**Table of minimum direct gap and mean nearest-neighbour distance for films with (11-20) faces**

This table gives minimum direct gap and mean nearest-neighbour distance for 12 films with (11-20) faces, all values calculated with PBE in VASP 6.6.1.

```
crystal             crystal structure    film  minimum direct gap (eV)  mean nearest-neighbour distance (Å)
Al3In2Sb4As(11-20)                R3m   6.7 Å                     0.38                               2.6719
BP(11-20)                    wurtzite   4.8 Å                     0.73                               1.9029
TiSiC2(11-20)                    P3m1   8.0 Å                     0.84                               1.8994
Ga2SbP(11-20)                    P3m1   6.2 Å                     0.86                               2.4399
ScCuTe2(11-20)                   P3m1   4.2 Å                     1.09                               2.6325
CdHgAsI(11-20)                    R3m   9.2 Å                     1.16                               2.6200
Al4SbAs2P(11-20)                 P3m1  10.2 Å                     1.26                               2.4476
AlInBAs3(11-20)                  P3m1   3.9 Å                     1.47                               2.2614
Ga2In3AsP4(11-20)                 R3m   4.1 Å                     1.95                               2.4138
SrCaTeS(11-20)                    R3m   8.8 Å                     2.03                               2.8642
MgCdSe2(11-20)                   P3m1   6.5 Å                     2.16                               2.5701
ZnS(11-20)                     P6_3mc   3.8 Å                     3.00                               2.2647
```

The minimum direct gap of these crystals shows no clear dependence on their mean nearest-neighbour distance. The minimum direct gap averages 0.83 eV among the 3 crystals that contain antimony and 1.60 eV among the rest.